**Volume per atom, transverse speed of sound and bulk modulus for a set of crystals that contain tungsten**

Below are 15 crystals that contain tungsten with their volume per atom, transverse speed of sound and bulk modulus, all computed with PET-OMAD-S using UPET.

```
crystal    structure  volume per atom (Å³)  transverse speed of sound (km/s)  bulk modulus (GPa)
TaW        CsCl type                16.523                              1.79                 232
HfTi2WSi4         Pm                14.860                              3.55                 165
ReWO6           Cmmm                14.766                              4.14                 183
ZrTaWSi6          P2                14.505                              3.85                 169
WMoO6           Amm2                14.003                              3.23                 136
WMoO6         P2_1/m                13.942                              3.81                 142
TaW3Si8         C2/m                13.617                              4.02                 205
V3W            Fm-3m                13.615                              1.73                 196
WMoSi4          Pmmn                13.326                              4.49                 208
CrW2O9         P-3m1                12.977                              4.16                 224
TiWSi2C4        P3m1                11.607                              3.55                 203
VWC2           P-6m2                11.228                              3.47                 276
IrWO4           Cmmm                10.963                              2.59                 271
FeW2B2          Immm                10.124                              3.58                 323
WMo3N4          P2/m                 9.829                              4.27                 352
```

A larger volume per atom generally goes with a lower bulk modulus here, though not in every case. An exception: TaW has a larger volume per atom than WMoO6 (P2_1/m) (16.523 Å³ against 13.942 Å³), yet its bulk modulus is higher (232 GPa against 142 GPa). If the table is split, the 3 crystals that contain tantalum come to a mean volume per atom of 14.882 Å³, the rest to 12.603 Å³. TaW has the largest volume per atom in the table (16.523 Å³), and WMo3N4 has the smallest volume per atom (9.829 Å³).